# Ionisation energy, band gap and electron affinity for films with (110) faces that contain silicon

Listed below are 10 films with (110) faces that contain silicon. For each, the ionisation energy, band gap and electron affinity were calculated with r2SCAN, using VASP. A prior relaxation with PBE provided the structures for these calculations.

\begin{tabular}{lrrrrr}
\hline
crystal & crystal structure & film & ionisation energy (eV) & band gap (eV) & electron affinity (eV) \\
\hline
SiGe(110) & zinc blende & 6.0 Å, H-capped & 4.91 & 1.795 & 3.1 \\
Si(110) & diamond & 9.7 Å, H-capped & 4.88 & 1.303 & 3.6 \\
Si4SO7(110) & – & 12 Å, S at the surface & 7.42 & 3.556 & 3.9 \\
SiGeO4(110) & C222\_1 & 15.2 Å & 8.66 & 4.783 & 3.9 \\
TiNiSi(110) & half-Heusler & 7.9 Å & 4.20 & 0.219 & 4.0 \\
Si5Te2S8(110) & – & 10 Å, Te at the surface & 6.04 & 1.883 & 4.2 \\
SiO2(110) & – & 12 Å, O at the surface & 8.45 & 4.285 & 4.2 \\
SiS2(110) & I-42d & 12.0 Å & 7.06 & 2.791 & 4.3 \\
CdSiAs2(110) & I-42d & 4.2 Å & 5.61 & 1.234 & 4.4 \\
SnSiO4(110) & I4\_1/amd & 11.6 Å & 8.31 & 2.310 & 6.0 \\
\hline
\end{tabular}

SiGeO4(110) has the largest band gap, with 4.783 eV. TiNiSi(110) has the smallest, with 0.219 eV. In most cases, the crystal with the larger band gap also has the higher ionisation energy. Some pairs break this pattern. Against the trend, the ionisation energy of SiGe(110) is lower than that of CdSiAs2(110), at 4.91 eV against 5.61 eV. This holds although the band gap of SiGe(110) is larger, at 1.795 eV against 1.234 eV.